Calculated work function and mean nearest-neighbour distance of films with (111) faces that contain indium

In VASP 6.6.1, with PBEsol, the work function and mean nearest-neighbour distance were calculated for 7 films with (111) faces that contain indium, and the table reports the results.

```
crystal                            film  work function (eV)  mean nearest-neighbour distance (Å)
Mg6Sc5In9(111)  13 Å, Mg at the surface                3.82                                 3.06
Ti2In3Pt3(111)   9 Å, In at the surface                4.03                                 2.68
LaInPb2(111)     8 Å, Pb at the surface                3.70                                 3.29
In(111)          9 Å, In at the surface                3.95                                 3.16
Sc5Ga6In9(111)  13 Å, Ga at the surface                4.08                                 3.02
In4Au3Si2(111)  11 Å, Si at the surface                4.81                                 2.79
TaIn3(111)       9 Å, Ta at the surface                4.30                                 2.87
```

At 3.29 Å, the mean nearest-neighbour distance of LaInPb2(111) is the largest in the set. That of Ti2In3Pt3(111), 2.68 Å, is the smallest. Crystals with a larger work function mostly have a smaller mean nearest-neighbour distance. Compare TaIn3(111) and Ti2In3Pt3(111). Although the work function of TaIn3(111) is larger (4.30 eV against 4.03 eV), its mean nearest-neighbour distance (2.87 Å) is larger than the 2.68 Å of Ti2In3Pt3(111).